**Results for crystals of space group I-42m: band gaps**

The band gaps given here for 12 crystals of space group I-42m were obtained by calculation, with TASK as the method and GPAW 26.7.0 as the code. These calculations start from structures relaxed in a preceding step with HSE06. The mean atomic mass listed here is derived from the formula, not computed by the workflow.

```
crystal	band gap (eV)	mean atomic mass (u)
ZnCu2SiTe4	0.980	91.37
HfCdCu2S4	1.700	68.28
CdCu2SnS4	0.825	60.81
MgZn2CdS4	3.747	49.46
AlCd2AgSe4	2.191	84.44
MgGa2SiAs4	1.717	61.44
Zn2InCuS4	1.839	54.67
AlCd2AgS4	2.752	60.99
Zn2AlCuTe4	2.247	91.46
GaInCu2S4	1.080	54.98
LiInCd2Se4	2.532	82.81
AlCd2AgTe4	2.151	108.76
```

Among all entries, MgZn2CdS4 shows the largest band gap and CdCu2SnS4 the smallest band gap, with values of 3.747 eV and 0.825 eV respectively. The values for mean atomic mass and band gap appear unrelated in this table. The series AlCd2AgS4 2.752 eV, AlCd2AgSe4 2.191 eV, AlCd2AgTe4 2.151 eV differs in a single element that descends one group, and along it the band gap goes down each time.

The calculations say nothing about whether each of these crystals can be made, and a number of them exist only on paper.